The following data cover 11 crystals of space group Cm that contain selenium. Their bulk modulus, Debye temperature, shear modulus and density were calculated with PET-OMat-S, using UPET.

<table>
<tr><th>crystal</th><th>bulk modulus (GPa)</th><th>elastic Debye temperature (K)</th><th>shear modulus (GPa)</th><th>density (g/cm³)</th></tr>
<tr><td>SnPb5Se3S3</td><td>42</td><td>184.29</td><td>20.83</td><td>7.292</td></tr>
<tr><td>Sn2Pb3Se3S2</td><td>36</td><td>165.84</td><td>15.69</td><td>6.819</td></tr>
<tr><td>Cd2Hg3Te4Se</td><td>34</td><td>146.26</td><td>13.78</td><td>6.647</td></tr>
<tr><td>Ag4TeSeS4</td><td>61</td><td>203.36</td><td>17.12</td><td>6.273</td></tr>
<tr><td>Pb4Se3S5</td><td>27</td><td>162.75</td><td>13.39</td><td>5.998</td></tr>
<tr><td>Zn4Be2Te3Se3</td><td>53</td><td>271.45</td><td>28.85</td><td>5.120</td></tr>
<tr><td>AlGa2Cd3As3Se3</td><td>51</td><td>248.64</td><td>25.13</td><td>5.041</td></tr>
<tr><td>Be6Te5Se</td><td>58</td><td>341.92</td><td>41.24</td><td>4.896</td></tr>
<tr><td>Al2GaCd3As3Se3</td><td>52</td><td>256.38</td><td>25.56</td><td>4.842</td></tr>
<tr><td>Ba4Y2ScAlSe10</td><td>29</td><td>192.78</td><td>15.88</td><td>4.805</td></tr>
<tr><td>LiCrSeS</td><td>53</td><td>351.39</td><td>30.86</td><td>4.107</td></tr>
</table>

The density ranges from 4.107 g/cm³ for LiCrSeS to 7.292 g/cm³ for SnPb5Se3S3. On the whole, a higher density goes with a lower Debye temperature. Compare Zn4Be2Te3Se3 with Ba4Y2ScAlSe10: the density is 5.120 g/cm³ for Zn4Be2Te3Se3 and 4.805 g/cm³ for Ba4Y2ScAlSe10, so higher for Zn4Be2Te3Se3, whereas the Debye temperature of Zn4Be2Te3Se3, 271.45 K, is higher than that of Ba4Y2ScAlSe10, 192.78 K. The mean density is 6.703 g/cm³ for the 3 crystals that contain lead and 5.216 g/cm³ for the remainder. Compare Be6Te5Se and Ba4Y2ScAlSe10: the density differs little (4.896 g/cm³ against 4.805 g/cm³), while the Debye temperature differs markedly (341.92 K against 192.78 K).